Calculated density of states near the Fermi level and distance to the site's neighbours for point defects in crystals that contain indium

The density of states near the Fermi level and distance to the site's neighbours given here for 8 point defects in crystals that contain indium were obtained by calculation, using r2SCAN as implemented in VASP.

| crystal | crystal structure | defect | DOS within 0.4 eV of the Fermi level (states/eV per atom) | mean distance to neighbours (Å) |
|---|---|---|---|---|
| InBP2 | P3m1 | Cd-doped, cell of 36 atoms | 0.11 | 2.4599 |
| Zr2InN | P6_3/mmc | Mo-doped, cell of 32 atoms | 0.41 | 2.2674 |
| InAgSe2 | R-3m | Ga-doped, cell of 28 atoms | 0.28 | 2.6579 |
| In2Pt8As | P4/mmm | Sn-doped, cell of 44 atoms | 0.41 | 2.8457 |
| InB3P4 | P-4m2 | 6.25% Se | 0.14 | 2.1855 |
| Al3InC3 | P-6m2 | 16.7% N | 0.19 | 2.0448 |
| LuInPd | P-62m | 16.7% Sn | 0.48 | 2.7739 |
| InTe | rock salt | Pb-doped, cell of 32 atoms | 0.43 | 3.1827 |

The distance to the site's neighbours ranges from 2.0448 Å for Al3InC3 with 16.7% N to 3.1827 Å for Pb-doped InTe. As a general tendency, the distance to the site's neighbours is larger where the density of states near the Fermi level is higher. Compare Al3InC3 with 16.7% N with Cd-doped InBP2. Although Al3InC3 with 16.7% N has the higher density of states near the Fermi level (0.19 states/eV per atom, against 0.11 states/eV per atom for Cd-doped InBP2), its distance to the site's neighbours of 2.0448 Å is smaller than the 2.4599 Å of Cd-doped InBP2.